Calculations with SevenNet-0 in SevenNet 0.13.0 provided the elastic constant C12 and shear modulus of 13 crystals that contain barium, which are summarized in the table below. Note on the table: the mean atomic mass follows from the formula and is not an output of the calculations.

| crystal | C12 (GPa) | mean atomic mass (u) | shear modulus (GPa) |
|---|---|---|---|
| BaMnIrAs2 (I-4m2) | 43.2 | 106.87 | 20.9 |
| KBaI2Br (P4/mmm) | 16.5 | 102.03 | 5.1 |
| Ba4PbO5 (I4/mmm) | 48.0 | 83.65 | 30.4 |
| BaHf2PbO6 (P4/mmm) | 97.0 | 79.75 | 87.0 |
| Ba4CdO5 (I4/mmm) | 41.7 | 74.17 | 28.9 |
| Ba3Sn2O7 (I4/mmm) | 57.5 | 63.45 | 56.7 |
| BaSrHfSnO6 (P4/nmm) | 99.2 | 61.81 | 89.7 |
| Ba2Zr3PbO9 (P4/mmm) | 91.6 | 59.97 | 79.0 |
| BaGeO3 (cubic perovskite) | 104.1 | 51.59 | 92.8 |
| BaCaSn2O6 (P4/mmm) | 85.6 | 51.08 | 72.7 |
| Ba2ZrTiO6 (P4mm) | 86.7 | 50.97 | 78.9 |
| BaSr2Nb3O9 (P4/mmm) | 101.7 | 49.02 | 69.5 |
| BaTi2SnO6 (Fm-3m) | 108.7 | 44.78 | 89.5 |

The highest elastic constant C12 in the table belongs to BaTi2SnO6, at 108.7 GPa, and the lowest to KBaI2Br, at 16.5 GPa. When the crystals are compared pairwise, the one with the higher shear modulus mostly has the higher elastic constant C12 too. Not every pair follows the rule. For Ba2Zr3PbO9 the shear modulus is 79.0 GPa and for BaSr2Nb3O9 it is 69.5 GPa, yet the elastic constant C12 of Ba2Zr3PbO9 (91.6 GPa) is lower than that of BaSr2Nb3O9 (101.7 GPa).